# Calculated mean nearest-neighbour distance and surface energy of films with (0001) faces

The table below lists the mean nearest-neighbour distance and surface energy of 10 films with (0001) faces. All values were calculated with PET-OMAD-S using UPET 0.3.1.

```json
[
  {"crystal": "Zr3C2(0001)", "crystal structure": "R-3c", "film": "5.4 Å", "mean nearest-neighbour distance (Å)": 2.02, "surface energy (J/m²)": 1.99},
  {"crystal": "VSi2(0001)", "crystal structure": "P6_222", "film": "4.2 Å", "mean nearest-neighbour distance (Å)": 2.42, "surface energy (J/m²)": 2.22},
  {"crystal": "In3Ni2(0001)", "crystal structure": "P-3m1", "film": "21.5 Å", "mean nearest-neighbour distance (Å)": 2.61, "surface energy (J/m²)": 1.19},
  {"crystal": "Ga2InAu2(0001)", "crystal structure": "P6_3/mmc", "film": "19.7 Å", "mean nearest-neighbour distance (Å)": 2.63, "surface energy (J/m²)": 0.75},
  {"crystal": "Pt2Sn3(0001)", "crystal structure": "P6_3/mmc", "film": "13.0 Å", "mean nearest-neighbour distance (Å)": 2.70, "surface energy (J/m²)": 0.84},
  {"crystal": "Nb3Te4(0001)", "crystal structure": "P6_3/m", "film": "9.1 Å", "mean nearest-neighbour distance (Å)": 2.72, "surface energy (J/m²)": 0.89},
  {"crystal": "InMo3Te3(0001)", "crystal structure": "P6_3/m", "film": "11.4 Å", "mean nearest-neighbour distance (Å)": 2.78, "surface energy (J/m²)": 0.87},
  {"crystal": "WPb2(0001)", "crystal structure": "P6_222", "film": "5.1 Å", "mean nearest-neighbour distance (Å)": 2.78, "surface energy (J/m²)": 0.57},
  {"crystal": "Sc(0001)", "crystal structure": "hcp", "film": "7.6 Å", "mean nearest-neighbour distance (Å)": 3.09, "surface energy (J/m²)": 1.17},
  {"crystal": "BaPb3(0001)", "crystal structure": "R-3m", "film": "22.9 Å", "mean nearest-neighbour distance (Å)": 3.34, "surface energy (J/m²)": 0.31}
]
```

Crystals with a higher surface energy tend to have a smaller mean nearest-neighbour distance. We should not read too much into this tendency. For Sc(0001) the surface energy is 1.17 J/m² and for Ga2InAu2(0001) it is 0.75 J/m², so Sc(0001) has the higher surface energy. Its mean nearest-neighbour distance, however, is larger, at 3.09 Å against 2.63 Å. Among the crystals in the table, BaPb3(0001) has the largest mean nearest-neighbour distance (3.34 Å), and Zr3C2(0001) has the smallest mean nearest-neighbour distance (2.02 Å).